## Worked example: mean nearest-neighbour distance, density of states near the Fermi level and work function of films with (0001) faces

We start from 8 films with (0001) faces. For each of them the table gives the mean nearest-neighbour distance, density of states near the Fermi level and work function, calculated at the PBEsol level with Quantum ESPRESSO.

```
crystal,crystal structure,film,mean nearest-neighbour distance (Å),DOS within 0.2 eV of the Fermi level (states/eV per atom),work function (eV)
Sb(0001),R-3m,14.7 Å,2.919,0.12,4.258
CuAu2(0001),P-3m1,19.9 Å,2.652,0.29,4.979
Au(0001),hcp,12.0 Å,2.859,0.32,5.404
Co(0001),hcp,11.9 Å,2.402,0.81,5.153
Fe2Ni(0001),CdI2 type,4.8 Å,2.322,0.95,4.168
Zr(0001),hcp,10.2 Å,3.024,1.55,4.284
Ti(0001),–,"9 Å, Ti at the surface",2.708,1.67,4.548
Ni(0001),hcp,16.1 Å,2.439,1.98,5.234
```

The work function is largest for Au(0001), at 5.404 eV, and smallest for Fe2Ni(0001), at 4.168 eV. Sorting the crystals by density of states near the Fermi level does not bring any order into the work function.